# Calculated density of states near the Fermi level, change in volume per atom and distance to the site's neighbours of chlorine-doped crystals

For 7 chlorine-doped crystals, the table gives density of states near the Fermi level, change in volume per atom and distance to the site's neighbours. The values come from PBE calculations that I run in the unnamed plane-wave code.

| crystal | crystal structure | defect | DOS within 0.4 eV of the Fermi level (states/eV per atom) | change in volume (%) | mean distance to neighbours (Å) |
|---|---|---|---|---|---|
| In2CO | P3m1 | Cl-doped, cell of 36 atoms | 0.17 | 3.720 | 2.72 |
| Zr4HfC2N3 | R3m | Cl-doped, cell of 30 atoms | 0.28 | 3.057 | 2.60 |
| HfWO4 | Pc | Cl-doped, cell of 24 atoms | 0.35 | 4.257 | 2.51 |
| ScGa2InSe6 | P-3m1 | Cl-doped, cell of 30 atoms | 0.37 | 0.487 | 2.60 |
| CoPdO2 | R-3m | Cl-doped, cell of 28 atoms | 0.39 | 4.029 | 2.13 |
| TiNbInC | P-6m2 | Cl-doped, cell of 32 atoms | 0.50 | 2.349 | 2.35 |
| W2MoN3 | R32 | Cl-doped, cell of 24 atoms | 0.51 | 4.682 | 2.44 |

The density of states near the Fermi level and the distance to the site's neighbours mostly run against each other. A higher density of states near the Fermi level usually comes with a smaller distance to the site's neighbours. Cl-doped W2MoN3 and Cl-doped CoPdO2 go against this: Cl-doped W2MoN3 has the higher density of states near the Fermi level (0.51 states/eV per atom against 0.39 states/eV per atom), yet its distance to the site's neighbours is larger, 2.44 Å against 2.13 Å. The distance to the site's neighbours is largest for Cl-doped In2CO, at 2.72 Å, and smallest for Cl-doped CoPdO2, at 2.13 Å.